### Distance to the site's neighbours and substitution energy of carbon-doped crystals that contain nitrogen

For 12 carbon-doped crystals that contain nitrogen, the table gives the distance to the site's neighbours and substitution energy as calculated with SevenNet-0 in SevenNet 0.13.0.

| crystal | crystal structure | defect | mean distance to neighbours (Å) | substitution energy (eV) |
|---|---|---|---|---|
| NbN | WC type | C-doped, cell of 36 atoms | 2.2445 | 1.733 |
| Sc2InN3 | I4/mmm | C-doped, cell of 30 atoms | 2.2964 | 2.286 |
| AlN | P6_3/mmc | C-doped, cell of 32 atoms | 1.9819 | 3.442 |
| YScInN3 | I4mm | C-doped, cell of 30 atoms | 2.3496 | 1.726 |
| Sr2NCl | R-3m | C-doped, +1% biaxial strain in the (0001) plane, cell of 28 atoms | 2.6916 | 3.049 |
| Si2GeN4 | P2_1/m | C-doped, cell of 28 atoms | 1.7817 | 3.248 |
| Si3N4 | I-43d | C-doped, cell of 28 atoms | 1.7667 | 3.321 |
| ScAl5N6 | R3 | C-doped, cell of 24 atoms | 1.9939 | 3.379 |
| Sc2GaIn2N5 | Cm | C-doped, cell of 30 atoms | 2.2844 | 1.615 |
| AlGaIn5N7 | R3m | C-doped, cell of 42 atoms | 2.1778 | 2.494 |
| ZrHf3N4 | Pm-3m | C-doped, cell of 32 atoms | 2.2611 | 1.166 |
| GaAlN2 | P3m1 | C-doped, cell of 36 atoms | 1.9488 | 3.218 |

In most cases, a crystal with a higher substitution energy has a smaller distance to the site's neighbours. Compare C-doped Sr2NCl with C-doped ZrHf3N4. The substitution energy of C-doped Sr2NCl is higher (3.049 eV against 1.166 eV), while its distance to the site's neighbours is larger (2.6916 Å against 2.2611 Å).

Averaged over the 4 crystals that contain aluminium, the substitution energy is 3.133 eV, compared with 2.268 eV for the rest. The substitution energy ranges from 1.166 eV for C-doped ZrHf3N4 to 3.442 eV for C-doped AlN.